**Computed maximum atomic spin moment and volume per atom across crystals of space group I-4m2**

This section collects maximum atomic spin moment and volume per atom for 6 crystals of space group I-4m2. The values are results of r2SCAN calculations carried out with VASP.

```
crystal      max. spin moment of an atom (μB)  volume per atom (Å³)
SrEuSi4                                 6.442                 21.71
SmGa3Pt                                 5.324                 19.16
SrMnAgAs2                               4.064                 22.24
NbVO4                                   1.813                 12.16
CoNi2Ru3Si3                             1.432                 13.71
TiVO4                                   1.047                 11.09
```

The maximum atomic spin moment and the volume per atom tend to rise together: a larger maximum atomic spin moment usually comes with a larger volume per atom. Not every pair follows the rule. For SrEuSi4 the maximum atomic spin moment is 6.442 μB and for SrMnAgAs2 it is 4.064 μB, yet the volume per atom of SrEuSi4 (21.71 Å³) is smaller than that of SrMnAgAs2 (22.24 Å³). Of all entries, TiVO4 shows the smallest volume per atom, 11.09 Å³, and SrMnAgAs2 the largest, 22.24 Å³.